### Crystals that contain titanium, with computed densities of states near the Fermi level

For 14 crystals that contain titanium, the densities of states near the Fermi level were calculated with PBE, using GPAW, and the results are collected in the following table. Unlike the other columns, the mean atomic mass is obtained from the formula alone and was not calculated.

```
crystal     structure  mean atomic mass (u)  DOS within 0.2 eV of the Fermi level (states/eV per atom)
Hf3TiC4          Cmmm                 78.92                                                       0.14
Mg2TiB6          C2/m                 17.93                                                       0.24
Hf3Ti2N5         Immm                 70.12                                                       0.39
Sr2TiBiSe6     P4/mmm                 90.59                                                       0.47
YTiO3        P6_3/mmc                 36.95                                                       0.51
Ti2MoN3         P-3m1                 38.95                                                       0.53
Ti3NiSi4         Pmm2                 39.33                                                       0.56
TiSe        NiAs type                 63.42                                                       0.62
TiAl4            Immm                 31.16                                                       0.68
TiCuGe           Cmcm                 61.35                                                       0.68
TiS            P4/nmm                 39.96                                                       0.87
Ti2Ru3W          Cmmm                 97.13                                                       1.02
TiMo           P2_1/m                 71.91                                                       1.17
TiNi        CsCl type                 53.28                                                       1.39
```

At one end of the range lies TiNi, whose density of states near the Fermi level of 1.39 states/eV per atom is the highest in the table. At the other end lies Hf3TiC4, with 0.14 states/eV per atom. No clear relation between the mean atomic mass and the density of states near the Fermi level can be seen in this table.